The table lists the density of states near the Fermi level and substitution energy of 11 point defects in crystals that contain aluminium, which we calculate with PBE in CP2K.

| crystal | crystal structure | defect | DOS within 0.4 eV of the Fermi level (states/eV per atom) | substitution energy (eV) |
|---|---|---|---|---|
| BaMg2Al2 | Cm | Ga-doped, cell of 30 atoms | 0.511 | -0.4 |
| Al2Ir | P4/mmm | Ag-doped, cell of 24 atoms | 0.364 | 2.8 |
| AlNi | P4/mmm | Cu-doped, −1% biaxial strain in the (001) plane, cell of 32 atoms | 0.418 | 0.8 |
| AlNiCuAg | F-43m | In-doped, cell of 32 atoms | 0.416 | 0.9 |
| Al3Pt2 | P-3m1 | Cd-doped, cell of 30 atoms | 0.215 | 1.7 |
| AlPtMo6 | Pm-3 | Si-doped, cell of 32 atoms | 0.657 | -0.3 |
| Al10WMo | P312 | In-doped, cell of 36 atoms | 0.193 | 1.3 |
| TiAl6W | C2/m | Sn-doped, cell of 24 atoms | 0.333 | 1.6 |
| AlIr | P3m1 | Si-doped, −3% biaxial strain in the (0001) plane, cell of 32 atoms | 0.548 | 0.6 |
| Al3Ag | C2/m | Pb-doped, cell of 36 atoms | 0.346 | 1.2 |
| Al4Cu3 | C2/m | Ga-doped, cell of 35 atoms | 0.336 | 0.2 |

Ag-doped Al2Ir has the highest substitution energy in the table, 2.8 eV, and Ga-doped BaMg2Al2 has the lowest substitution energy, -0.4 eV. As a tendency, the table pairs a higher substitution energy with a lower density of states near the Fermi level. The tendency does not hold for Ag-doped Al2Ir and In-doped Al10WMo. Although Ag-doped Al2Ir has the higher substitution energy of the two, 2.8 eV against 1.3 eV, its density of states near the Fermi level of 0.364 states/eV per atom is higher than the 0.193 states/eV per atom of In-doped Al10WMo.